# Density of states near the Fermi level and Fermi velocity for crystals with the fcc structure

The table lists density of states near the Fermi level and Fermi velocity for 13 crystals with the fcc structure, calculated with PBE+SOC in Elk. Structural relaxation used a different method, PBE.

| crystal | DOS within 0.2 eV of the Fermi level (states/eV per atom) | mean Fermi velocity (×10⁵ m/s) |
|---|---|---|
| In | 0.46 | 14.09 |
| Rh | 1.37 | 5.70 |
| Ru | 1.11 | 6.57 |
| Pd | 2.17 | 2.71 |
| Pt | 1.65 | 3.87 |
| Ir | 0.96 | 7.12 |
| Au | 0.31 | 12.70 |
| Ag | 0.28 | 13.90 |
| Mo | 1.32 | 5.16 |
| Co | 1.18 | 3.65 |
| Al | 0.40 | 15.03 |
| Ni | 1.67 | 2.78 |
| Cu | 0.31 | 10.75 |

The Fermi velocity is highest for Al, at 15.03 ×10⁵ m/s, and lowest for Pd, at 2.71 ×10⁵ m/s. The density of states near the Fermi level is mostly lower where the Fermi velocity is higher. In and Cu break the pattern. The Fermi velocity of In is higher (14.09 ×10⁵ m/s against 10.75 ×10⁵ m/s), but its density of states near the Fermi level is higher (0.46 states/eV per atom against 0.31 states/eV per atom).